The table lists the density of states near the Fermi level and mean nearest-neighbour distance of 13 single layers. All values were calculated with WC in SIESTA.

```
crystal,DOS within 0.2 eV of the Fermi level (states/eV per atom),mean nearest-neighbour distance (Å)
ZrHfSn2Te8,0.4,2.8956
FeI2,1.0,2.7952
TiTe2,0.5,2.7679
FeBr2,0.9,2.5894
VWSe4,0.6,2.5255
Nb2TeS3,0.8,2.5156
TiSeS,0.3,2.4780
Re2Se3S,0.2,2.4529
FeCl2,0.7,2.4390
NbWS4,0.5,2.4237
V2SnS6,0.7,2.4108
VS2,0.7,2.3527
CdCu3O4,0.3,1.9402
```

Between the density of states near the Fermi level and the mean nearest-neighbour distance, this table shows no clear connection. The density of states near the Fermi level ranges from 0.2 states/eV per atom for Re2Se3S to 1.0 states/eV per atom for FeI2. The 3 crystals that contain iron have a mean density of states near the Fermi level of 0.9 states/eV per atom. For the others, the mean is 0.5 states/eV per atom.